### The maximum atomic spin moment and density of states near the Fermi level of point defects in crystals that contain cobalt from calculation

Below are the maximum atomic spin moment and density of states near the Fermi level of 14 point defects in crystals that contain cobalt, all calculated with r2SCAN using the unnamed plane-wave code.

```
crystal,crystal structure,defect,max. spin moment of an atom (μB),DOS within 0.4 eV of the Fermi level (states/eV per atom)
FeCo,P2_1/m,"Fe-on-Co antisite, cell of 32 atoms",2.90,0.5
CoCu2Ag,P3m1,25% Fe,3.17,0.5
Co3Rh,Cu3Au type,"Nb-doped, cell of 32 atoms",2.08,0.8
CoSi,CsCl type,12.5% Zn,0.80,0.5
Co2B,I4/mcm,12.5% P,1.47,0.7
Co5Ir5Ru2,P3m1,6.67% Pt,2.10,1.0
MnCoP,Pnma,25% B,3.29,0.4
GaFeCo2,Heusler,"Cd-doped, cell of 32 atoms",2.98,0.5
Al6CoRh3Ru2,Pmmm,16.7% Fe,2.45,0.3
Co,hcp,"Ir-doped, cell of 36 atoms",1.84,0.8
AlFeCo2,Heusler,"Cd-doped, cell of 32 atoms",2.97,0.5
Co7RuSi8,R3,"Si vacancy (site 4 of 4), cell of 31 atoms",0.94,0.3
TaAlCo2,Heusler,"close pair of Ir dopants, cell of 32 atoms",1.30,0.2
TaCo2,cubic Laves,"Mo-doped, cell of 24 atoms",1.57,1.0
```

Of the crystals in the table, MnCoP with 25% B has the largest maximum atomic spin moment, at 3.29 μB, and CoSi with 12.5% Zn has the smallest maximum atomic spin moment, at 0.80 μB. I see no clear connection between the maximum atomic spin moment and the density of states near the Fermi level of these crystals. Averaged over the 3 crystals that contain iron, the maximum atomic spin moment is 2.95 μB. For the rest it is 1.91 μB.